Given: the Young's modulus, elastic constant C11 and minimum optical phonon frequency of 6 crystals that contain sodium, as calculated with PW91 in SIESTA.

\begin{tabular}{lrrrr}
\hline
crystal & structure & Young's modulus (GPa) & C11 (GPa) & min. optical phonon at Γ (cm⁻¹) \\
\hline
NaLiS & half-Heusler & 37.5 & 64.69 & 231 \\
Na3BrCl2 & P-6m2 & 24.0 & 39.18 & 19 \\
Na3CuCl4 & P-43m & 7.7 & 27.75 & 22 \\
Na3CuBr4 & P-43m & 2.5 & 24.12 & -35 \\
Na3CuI4 & P-43m & 6.2 & 20.46 & 20 \\
Na3LiBr4 & P-43m & 4.3 & 15.89 & -35 \\
\hline
\end{tabular}

As a tendency, the minimum optical phonon frequency is higher where the Young's modulus is higher. Compare Na3BrCl2 and Na3CuCl4: Na3BrCl2 has the higher Young's modulus (24.0 GPa, 7.7 GPa), but the lower minimum optical phonon frequency (19 cm⁻¹, 22 cm⁻¹). Across Na3CuCl4 22 cm⁻¹, Na3CuBr4 −35 cm⁻¹, Na3CuI4 20 cm⁻¹, where one element moves down its group, the minimum optical phonon frequency shows no steady trend. In the table, a negative frequency stands for an imaginary one. An imaginary frequency means that the structure is not stable in this form.